Calculations with MACE-MPA-0+D3(BJ) in MACE 0.3.16 supplied the volume per atom, elastic constant C44 and formation energy for the 10 crystals of space group P-3m1 listed here. The mean atomic mass is included for reference. It depends only on the formula and not on any calculation.

```
crystal    mean atomic mass (u)  volume per atom (Å³)  C44 (GPa)  formation energy (eV/atom)
Bi4P2Se3                    126                26.672      20.41                      -0.194
TiSn3Se8                     86                24.781       7.75                      -0.565
Zr2Hf3S10                    69                21.794       7.29                      -1.675
TiSn4S10                     56                21.465      13.22                      -0.700
MoSeS                        69                19.021       9.93                      -0.829
LaLuO3                       72                14.210      75.68                      -3.703
Ce2SnO6                      55                12.637     108.94                      -2.992
LaYAl2O6                     38                12.615     117.42                      -3.365
ScGa2InO6                    40                11.475      97.82                      -2.434
Al2GaInO6                    33                10.349     123.35                      -2.549
```

- Among these crystals, Al2GaInO6 has the highest elastic constant C44, at 123.35 GPa, and Zr2Hf3S10 the lowest, at 7.29 GPa.
- As a rule, though not without exceptions, the elastic constant C44 falls as the volume per atom rises.
- The tendency does not hold everywhere. For Bi4P2Se3, the volume per atom is 26.672 Å³, above the 21.794 Å³ of Zr2Hf3S10, but the elastic constant C44 of Bi4P2Se3, 20.41 GPa, is higher than that of Zr2Hf3S10, 7.29 GPa.